Here we look at 8 point defects in crystals that contain nitrogen. Their gap between filled and empty levels and maximum atomic spin moment were calculated with rSCAN, using VASP 6.6.1, and are given in the table. We did not relax the structures in this step. They had already been relaxed with r2SCAN.

| crystal | crystal structure | defect | gap between filled and empty levels (eV) | max. spin moment of an atom (μB) |
|---|---|---|---|---|
| MgSiN2 | I-42d | Si vacancy, cell of 31 atoms | 0.83 | 0.58 |
| BN | zinc blende | Pb-doped, cell of 54 atoms | 0.12 | 0.14 |
| AlGaPN | Pmn2_1 | 25% Mn | 0.00 | 3.67 |
| GaAlN2 | P3m1 | Al vacancy (site 1 of 2), cell of 31 atoms | 0.47 | 0.54 |
| AlBN2 | P3m1 | Ge-doped, cell of 36 atoms | 0.68 | 0.19 |
| ScAlN2 | P3m1 | C-doped, cell of 36 atoms | 0.00 | 0.37 |
| Al6P5N | P31m | N interstitial, cell of 37 atoms | 0.86 | 0.29 |
| YScInN3 | Cm | C-doped, cell of 24 atoms | 0.00 | 0.27 |

Knowing the gap between filled and empty levels of a crystal in this table does not tell us much about its maximum atomic spin moment. The largest maximum atomic spin moment we found belongs to AlGaPN with 25% Mn, at 3.67 μB. The smallest belongs to Pb-doped BN, at 0.14 μB.